For 13 crystals of space group P6/mmm, the linear thermal expansion coefficient at 300 K and transverse speed of sound were computed with PBEsol in VASP. The table shows them.

| crystal | linear thermal expansion at 300 K (×10⁻⁶/K) | transverse speed of sound (km/s) |
|---|---|---|
| Hf3NbB8 | 5 | 4.8 |
| HfAl3B8 | 9 | 4.7 |
| SrZn5 | 22 | 2.4 |
| Mg3TiB8 | 7 | 6.9 |
| YCo3B2 | 8 | 4.2 |
| YRu3B2 | 8 | 3.6 |
| Y3ScB8 | 6 | 5.8 |
| HfTi3B8 | 5 | 6.4 |
| LaHg2 | 22 | 1.6 |
| HfNb3B8 | 5 | 5.3 |
| LaCu2 | 11 | 1.7 |
| TaAl2 | 10 | 2.6 |
| InNi | 11 | 2.6 |

There is a tendency for the transverse speed of sound to be lower in crystals whose linear thermal expansion coefficient at 300 K is larger. Compare Mg3TiB8 with Hf3NbB8: linear thermal expansion coefficient at 300 K 7 ×10⁻⁶/K against 5 ×10⁻⁶/K, transverse speed of sound 6.9 km/s against 4.8 km/s. The linear thermal expansion coefficient at 300 K of Mg3TiB8 is larger, and still its transverse speed of sound is higher. The mean transverse speed of sound is 5.2 km/s for the 8 crystals that contain boron and 2.2 km/s for the remainder. The transverse speed of sound ranges from 1.6 km/s for LaHg2 to 6.9 km/s for Mg3TiB8.